For 16 point defects in crystals that contain titanium, the change in volume per atom and density of states near the Fermi level were calculated with PBEsol using VASP, and the results are collected in the following table.

```
crystal     crystal structure                                             defect  change in volume (%)  DOS within 0.4 eV of the Fermi level (states/eV per atom)
ZrHf2TiN4                Pmmm                         Cl-doped, cell of 32 atoms                  3.26                                                      0.347
TiCd                   P4/nmm                                           12.5% Pb                  2.58                                                      0.733
TiTaCN                    R3m                          B-doped, cell of 28 atoms                  0.61                                                      0.323
Ti4C3                    C2/m  6.25% Pb, +3% biaxial strain in the (10-10) plane                  2.44                                                      0.526
TiTaSi2                 P-6m2                         Al-doped, cell of 36 atoms                  0.41                                                      0.497
HfTiSi4                  Amm2                                              5% Ga                  0.42                                                      0.251
TiN                 rock salt                                            3.7% Sc                  0.62                                                      0.390
Ti2CuS4                spinel                         Pt-doped, cell of 28 atoms                 −0.09                                                      0.449
TiAg3              Cu3Au type                                           12.5% Hf                  0.84                                                      1.143
TiNbSi4                  Amm2                         Hf-doped, cell of 30 atoms                  1.49                                                      0.401
HfTi2TaSi8                 Pm                          V-doped, cell of 24 atoms                 −0.90                                                      0.413
Ti2Mo2CN                I-4m2                          O-doped, cell of 30 atoms                 −0.31                                                      0.727
Ti3InC                  Pm-3m                                           4.17% Ta                  0.30                                                      0.715
Ti5Ga4               P6_3/mcm                                              5% Hf                  0.97                                                      1.038
ZrHf2Ti2N5               R-3m                                               5% C                  0.41                                                      0.347
Hf2TiC3                 P-3m1                         Mo-doped, cell of 24 atoms                 −0.20                                                      0.236
```

The values of density of states near the Fermi level span the interval between Mo-doped Hf2TiC3, at 0.236 states/eV per atom, and TiAg3 with 12.5% Hf, at 1.143 states/eV per atom. No clear connection between the change in volume per atom and the density of states near the Fermi level can be seen among these crystals. The mean density of states near the Fermi level is 0.319 states/eV per atom among the 5 crystals that contain hafnium and 0.631 states/eV per atom among those that do not.